Here 9 films that contain strontium are set out with their mean nearest-neighbour distance, band gap and electron affinity. None of these figures is measured: each was computed with PBEsol in GPAW.

| crystal | crystal structure | film | mean nearest-neighbour distance (Å) | band gap (eV) | electron affinity (eV) |
|---|---|---|---|---|---|
| SrBrF(100) | P4/nmm | 10.4 Å | 2.654 | 4.3 | 1.558 |
| SrCl2(010) | – | 13 Å, Cl at the surface | 2.833 | 5.0 | 2.497 |
| SrTe(110) | rock salt | 4.7 Å | 3.144 | 2.3 | 2.339 |
| SrSe(110) | rock salt | 8.8 Å | 2.990 | 2.0 | 2.249 |
| Sr3Zn2S5(001) | – | 15 Å, Zn at the surface | 2.659 | 0.3 | 6.250 |
| SrF2(111) | fluorite | 6.7 Å | 2.463 | 6.4 | 1.309 |
| SrCaAl4Si4(11-20) | – | 8 Å, Sr at the surface | 2.571 | 0.2 | 3.238 |
| BaSrSn2S4(010) | – | 12 Å, Sr at the surface | 2.668 | 1.7 | 2.406 |
| Sr2PdO3(001) | Immm | 12.7 Å | 2.170 | 0.3 | 2.548 |

Looking down the band gap column, the values run from 0.2 eV for SrCaAl4Si4(11-20) up to 6.4 eV for SrF2(111). As a general tendency, where the band gap is larger, the electron affinity is smaller. Compare SrCl2(010) with SrSe(110): SrCl2(010) has the larger band gap, 5.0 eV as against 2.0 eV, and yet its electron affinity (2.497 eV) is larger than that of SrSe(110) (2.249 eV).